Degree of spin polarisation near the Fermi level and density of states near the Fermi level for a set of crystals that contain lanthanum

Calculations with WC in FLEUR give the degree of spin polarisation near the Fermi level and density of states near the Fermi level of the 10 crystals that contain lanthanum listed here. Before these calculations, the structures were relaxed with a different method, PBEsol. Unlike the other columns, the mean atomic mass is not calculated but taken from the formula of each crystal.

```
crystal           structure  mean atomic mass (u)  degree of spin polarisation (%)  DOS within 0.2 eV of the Fermi level (states/eV per atom)
LaMn2Ni3             P6/mmm                    71                             11.8                                                        0.8
LaMnGe               P4/nmm                    89                             71.5                                                        0.8
LaFe2BiO6            P4/mmm                    56                             67.3                                                        0.5
LaMnO3     cubic perovskite                    48                             28.5                                                        0.2
Li3LaMn2             P6/mmm                    45                             36.4                                                        0.9
LaCoO3                 Imma                    49                             64.5                                                        0.7
LaMnZn2              P4/mmm                    81                             13.6                                                        0.8
LaCoSi               P4/nmm                    75                             38.1                                                        0.5
La2VNiO6             P4/mmm                    48                             51.5                                                        0.4
LaFeNi4               P-6m2                    72                             57.0                                                        1.0
```

Of the crystals in the table, LaMnGe has the highest degree of spin polarisation near the Fermi level at 71.5 %, and LaMn2Ni3 has the lowest, at 11.8 %. The mean atomic mass does not follow the degree of spin polarisation near the Fermi level in any clear way for these crystals. On average, the degree of spin polarisation near the Fermi level is 32.4 % for the 5 crystals that contain manganese and 55.7 % for the rest.